Calculated shear modulus and mean nearest-neighbour distance of crystals that contain sulfur

Listed below are the shear modulus and mean nearest-neighbour distance of 14 crystals that contain sulfur, each of them calculated at the PET-OMat-S level with UPET 0.3.1.

| crystal | structure | shear modulus (GPa) | mean nearest-neighbour distance (Å) |
|---|---|---|---|
| CoHS2 | Cmcm | 34.84 | 1.9425 |
| TaSnS8 | P422 | 24.06 | 2.2336 |
| Al2Cu2Se3S | C2 | 30.24 | 2.3407 |
| Zn3CdSe2S2 | Pm | 24.82 | 2.4131 |
| MgZnHg2S4 | P3m1 | 20.27 | 2.4618 |
| ZnCd3SeS3 | Ima2 | 20.13 | 2.4708 |
| Mg3SeS2 | I-4m2 | 17.44 | 2.4944 |
| Fe4Te7S | R3 | 68.75 | 2.5190 |
| Zr3Hf5S4 | Cm | 61.12 | 2.6403 |
| CdAg2SnTe3S | Cm | 12.60 | 2.6441 |
| Hg4TeSeS2 | P1 | 13.61 | 2.6443 |
| Mg2HgTe2S | P3m1 | 14.36 | 2.6610 |
| Rb2Pt3Se2S2 | Cmmm | 5.29 | 2.7210 |
| Hg2Pb2Se3S | Pm | 12.28 | 2.7375 |

The highest shear modulus in the table is found for Fe4Te7S, namely 68.75 GPa, and the lowest for Rb2Pt3Se2S2, namely 5.29 GPa. On the whole, crystals with a larger mean nearest-neighbour distance tend to have a lower shear modulus, although the tendency is not without exceptions.

Fe4Te7S runs against this tendency: its mean nearest-neighbour distance of 2.5190 Å is larger than that of TaSnS8 (2.2336 Å), yet its shear modulus, 68.75 GPa, is higher than the 24.06 GPa found for TaSnS8. Zr3Hf5S4 and Mg2HgTe2S share almost the same mean nearest-neighbour distance (2.6403 Å as against 2.6610 Å), and yet the shear modulus of Zr3Hf5S4, 61.12 GPa, stands clearly apart from the 14.36 GPa of Mg2HgTe2S. Averaging the shear modulus separately gives 17.69 GPa for the 7 crystals that contain selenium and 33.71 GPa for the rest of the table.